**How crystals of space group I4/mmm that contain nitrogen differ in elastic constant C44, lattice parameter a and Poisson's ratio**

The table below lists the elastic constant C44, lattice parameter a and Poisson's ratio of 9 crystals of space group I4/mmm that contain nitrogen, all calculated with PET-MAD-S 1.6 in UPET 0.3.1.

```
crystal   C44 (GPa)  a (Å)  Poisson's ratio
Zr2N2O         18.2  4.005             0.38
ZnCd2N2        27.0  3.378             0.34
Ti2NbN3        74.4  3.049             0.30
Ta4CN2         76.1  4.406             0.31
Zr2HfCN2      122.2  3.260             0.21
Sc3BN4        134.7  4.568             0.23
Sc2InN3       141.1  3.215             0.22
Sc2GaN3       162.1  3.137             0.21
Sc2AlN3       197.7  3.103             0.16
```

Where the elastic constant C44 is higher, the Poisson's ratio is mostly lower. The tendency has exceptions, among them Sc2InN3 and Zr2HfCN2. Although the elastic constant C44 of Sc2InN3 is higher, at 141.1 GPa against 122.2 GPa, its Poisson's ratio is higher: 0.22 against 0.21.